### Films with (010) faces: electron affinity, mean nearest-neighbour distance, surface energy and band gap

For 17 films with (010) faces we have calculated the electron affinity, mean nearest-neighbour distance, surface energy and band gap with PBEsol, using the unnamed plane-wave code, and the results are collected in the following table.

```
crystal          crystal structure    film  electron affinity (eV)  mean nearest-neighbour distance (Å)  surface energy (J/m²)  band gap (eV)
ZrTiPb2O6(010)                Amm2   8.0 Å                   2.751                                2.013                  0.766          2.695
Ga2HgSe2(010)                 C2/m   5.6 Å                   4.444                                2.522                  0.534          0.737
GaIn3P4(010)                    Cm  10.2 Å                   4.242                                2.438                  0.702          0.973
Ag2SnTe2Se(010)             Cmc2_1  20.1 Å                   4.635                                2.646                  0.174          0.171
Ag2Te(010)                  P2_1/c   4.4 Å                   3.986                                2.708                  0.350          0.259
Ga3InSbAs3(010)                 Cm  10.4 Å                   4.215                                2.491                  0.553          0.621
Ta2O5(010)                    Pmmn  19.5 Å                   4.628                                1.916                  0.748          1.011
Al3SbAsP(010)                   Cm   4.1 Å                   3.817                                2.378                  0.629          1.763
GaIn3As4(010)                   Cm  10.6 Å                   4.172                                2.535                  0.550          0.713
Bi2Se3(010)                   Pnma   8.2 Å                   4.272                                2.709                  0.349          1.227
Na3Ag2Cl5(010)                Immm   5.5 Å                   3.060                                2.701                  0.158          2.261
Si7C(010)                       Cm   3.6 Å                   4.420                                2.040                  1.043          0.691
KCSN(010)                     Pbcm   9.9 Å                   1.804                                1.704                  0.182          4.163
BaZnF4(010)                 Cmc2_1  21.8 Å                   2.627                                2.099                  0.295          4.630
AlGaIn4As6(010)                 Cm  12.6 Å                   4.157                                2.518                  0.570          0.710
AlGaIn3As5(010)                 Cm   4.2 Å                   3.643                                2.466                  0.511          1.590
Mg2CdSe3(010)                   Cc   6.3 Å                   3.728                                2.530                  0.457          2.269
```

We can see a general tendency here: where the electron affinity is larger, the band gap is mostly smaller. Looking closely, Ta2O5(010) and Ag2Te(010) do not fit the pattern. The electron affinity is 4.628 eV for Ta2O5(010) and 3.986 eV for Ag2Te(010), while the band gap is 1.011 eV for Ta2O5(010) and 0.259 eV for Ag2Te(010), so the band gap of Ta2O5(010) is larger. We see the same kind of departure in Ga2HgSe2(010) and Ga3InSbAs3(010). Of the two, Ga2HgSe2(010) has the larger electron affinity, with 4.444 eV against 4.215 eV for Ga3InSbAs3(010), and yet the band gap of Ga2HgSe2(010), 0.737 eV, is larger than that of Ga3InSbAs3(010), 0.621 eV. The electron affinity is largest for Ag2SnTe2Se(010), where it reaches 4.635 eV, and smallest for KCSN(010), where it comes to 1.804 eV.